**Crystals that contain lithium compared by band gap, volume per atom and formation energy**

The table lists band gap, volume per atom and formation energy for 7 crystals that contain lithium, calculated with PBEsol in Quantum ESPRESSO 7.5.

| crystal | structure | band gap (eV) | volume per atom (Å³) | formation energy (eV/atom) |
|---|---|---|---|---|
| Li3Ta | Cu3Au type | 0.0 | 16.104 | 0.9224 |
| LiSc3 | Cu3Au type | 0.0 | 22.385 | 0.2336 |
| Ca2LiMg2B3N6 | Fmmm | 2.0 | 11.188 | -1.0462 |
| Li7TiO6 | R3 | 0.0 | 8.847 | -2.0903 |
| Li2MnO2 | P-3m1 | 1.0 | 9.095 | -1.6157 |
| Li4NbO4 | I4/m | 0.0 | 10.538 | -2.1942 |
| LiCuO2 | P3m1 | 0.0 | 9.398 | -0.9950 |

In most pairs, the crystal with the larger volume per atom also has the higher formation energy. An exception appears with Li4NbO4 (volume per atom 10.538 Å³, formation energy -2.1942 eV/atom) and Li2MnO2 (volume per atom 9.095 Å³, formation energy -1.6157 eV/atom): the crystal with the larger volume per atom, Li4NbO4, has the lower formation energy.